## Calculated elastic constant C12, density and mean nearest-neighbour distance of crystals with the half-Heusler structure

The following table gives the elastic constant C12, density and mean nearest-neighbour distance of 13 crystals with the half-Heusler structure, as calculated in MACE with MACE-MPA-0. The mean atomic mass column follows from the chemical formula and does not depend on the calculations.

\begin{tabular}{lrrrr}
\hline
crystal & C12 (GPa) & density (g/cm³) & mean nearest-neighbour distance (Å) & mean atomic mass (u) \\
\hline
NbRuSi & 195 & 6.93 & 2.585 & 74 \\
CoMoSi & 181 & 7.07 & 2.408 & 61 \\
TiOsTe & 156 & 10.46 & 2.661 & 122 \\
NbCoGe & 145 & 7.89 & 2.485 & 75 \\
HfWSi & 130 & 11.10 & 2.667 & 130 \\
ScAlAu & 54 & 7.01 & 2.745 & 90 \\
CePdSn & 47 & 7.82 & 2.932 & 122 \\
CdPtPb & 45 & 11.72 & 2.872 & 172 \\
LiZnAs & 43 & 4.56 & 2.592 & 49 \\
LiInSi & 35 & 4.07 & 2.708 & 50 \\
LiTbPb & 28 & 8.39 & 2.884 & 124 \\
LiTbSn & 26 & 6.53 & 2.864 & 95 \\
LiTbBi & 10 & 8.47 & 2.879 & 125 \\
\hline
\end{tabular}

- At the upper end of the elastic constant C12 values is NbRuSi, with 195 GPa. At the lower end is LiTbBi, with 10 GPa.
- The elastic constant C12 and the mean nearest-neighbour distance mostly move in opposite directions. A crystal with a higher elastic constant C12 usually has a smaller mean nearest-neighbour distance.
- Comparing CePdSn with LiTbSn shows an exception. The elastic constant C12 of CePdSn is higher (47 GPa against 26 GPa), while its mean nearest-neighbour distance is larger (2.932 Å against 2.864 Å).
- The 5 crystals that contain lithium have a mean elastic constant C12 of 28 GPa. For the others, the mean is 119 GPa.